Using VASP with PBEsol, the density, density of states near the Fermi level and mean nearest-neighbour distance were calculated for 10 crystals that contain indium, and the results are collected below. The values of mean atomic mass derive from the composition, not from the calculations.

| crystal | density (g/cm³) | DOS within 0.2 eV of the Fermi level (states/eV per atom) | mean atomic mass (u) | mean nearest-neighbour distance (Å) |
|---|---|---|---|---|
| CaIn2Si2 (P4mm) | 4.0 | 0.2 | 65.18 | 2.777 |
| InCuPt (half-Heusler) | 12.0 | 0.4 | 124.48 | 2.563 |
| InCu4Au (F-43m) | 11.3 | 0.4 | 94.33 | 2.588 |
| In3Ni3Sn2 (Pm) | 8.5 | 0.4 | 94.74 | 2.598 |
| In4PN3 (P3m1) | 6.3 | 0.1 | 66.53 | 2.204 |
| InAg7AuPb (Pm) | 11.4 | 0.3 | 127.41 | 2.854 |
| AlIn5Ni3 (P3m1) | 7.7 | 0.4 | 86.35 | 2.583 |
| InBBi2 (R3m) | 8.5 | 0.5 | 135.90 | 2.533 |
| In4TeSeO4 (Cmmm) | 7.3 | 0.2 | 72.98 | 2.390 |
| BaIn2CoAg (I4mm) | 7.5 | 0.9 | 106.75 | 2.756 |

The largest mean nearest-neighbour distance in the table belongs to InAg7AuPb (2.854 Å). The smallest belongs to In4PN3 (2.204 Å). No clear relation between mean nearest-neighbour distance and density of states near the Fermi level is evident in this table.